# Values of band gap and mean nearest-neighbour distance for a set of crystals that contain tellurium

This table holds calculated band gap and mean nearest-neighbour distance for 10 crystals that contain tellurium. The method was PBE+U, and the program VASP 6.6.1. Do not count the mean atomic mass among the results. You can work it out from the formula.

| crystal | structure | band gap (eV) | mean nearest-neighbour distance (Å) | mean atomic mass (u) |
|---|---|---|---|---|
| Pb3Te2S | P-3m1 | 0.65 | 3.15 | 151.5 |
| Zn4TeSe3 | R3m | 0.62 | 2.49 | 78.3 |
| Eu3Te2S | P-3m1 | 0.61 | 3.19 | 123.9 |
| CaCuTeO | Pmmm | 0.00 | 2.40 | 61.8 |
| Sn3Te2S | P-3m1 | 0.00 | 3.07 | 107.2 |
| Mg2TeS | P-4m2 | 1.66 | 2.58 | 52.1 |
| ZnPbTe2 | P3m1 | 0.18 | 2.85 | 131.9 |
| Zn2TeSe | P3m1 | 0.65 | 2.52 | 84.3 |
| Ti4TeSe3 | P-6m2 | 0.00 | 2.67 | 69.5 |
| ZnTe | zinc blende | 1.32 | 2.67 | 96.5 |

The mean nearest-neighbour distance and the mean atomic mass tend to rise together in this table. A crystal with a larger mean nearest-neighbour distance will most often have a higher mean atomic mass. A few may break the pattern. Here is a case that breaks the rule. Mg2TeS has a mean nearest-neighbour distance of 2.58 Å, Zn4TeSe3 one of 2.49 Å. So the mean nearest-neighbour distance is larger for Mg2TeS. Its mean atomic mass is 52.1 u, though, and that is lower than 78.3 u for Zn4TeSe3. We see the same kind of exception for Ti4TeSe3 and Zn2TeSe. The mean nearest-neighbour distance is larger for Ti4TeSe3 (2.67 Å) than for Zn2TeSe (2.52 Å). The mean atomic mass does not follow. It is lower for Ti4TeSe3 (69.5 u) than for Zn2TeSe (84.3 u).